### Films that contain zinc: ionisation energy and minimum direct gap

The table lists the ionisation energy and minimum direct gap of 12 films that contain zinc, calculated with PBEsol in GPAW 26.7.0.

| crystal | crystal structure | film | ionisation energy (eV) | minimum direct gap (eV) |
|---|---|---|---|---|
| LiZnP(110) | – | 8 Å, Li at the surface | 4.049 | 1.47 |
| SrZnAsF(100) | P4/nmm | 6.1 Å | 3.523 | 0.72 |
| Mg4ZnO5(100) | C2/m | 17.2 Å | 4.321 | 0.27 |
| ZnCdSeS(11-20) | R3m | 8.0 Å | 5.850 | 1.75 |
| Zn2PI(11-20) | P3m1 | 6.1 Å | 5.592 | 2.11 |
| Zn2GeSn2O8(100) | C2/m | 5.2 Å | 7.184 | 2.29 |
| MgZnO2(11-20) | R-3m | 6.0 Å | 4.902 | 1.09 |
| ZnTe(110) | zinc blende | 15.0 Å | 5.140 | 1.61 |
| ZnSiN2(11-20) | R-3m | 8.5 Å | 5.328 | 1.31 |
| Zn3TeSe2(110) | – | 12 Å, Te at the surface | 5.076 | 1.37 |
| Zn2Te3O8(001) | C2/c | 17.3 Å | 5.864 | 3.27 |
| ZnCd2Te3(110) | Cmc2_1 | 4.4 Å | 5.683 | 2.45 |

The highest ionisation energy in the table belongs to Zn2GeSn2O8(100) (7.184 eV), the lowest to SrZnAsF(100) (3.523 eV). Crystals with a higher ionisation energy mostly have a larger minimum direct gap as well. MgZnO2(11-20) and LiZnP(110) do not fit. The ionisation energy is higher for MgZnO2(11-20) (4.902 eV against 4.049 eV), while the minimum direct gap of MgZnO2(11-20) is smaller (1.09 eV against 1.47 eV). The ionisation energy hardly separates ZnCdSeS(11-20) (5.850 eV) from Zn2Te3O8(001) (5.864 eV). Their minimum direct gap does: 1.75 eV against 3.27 eV.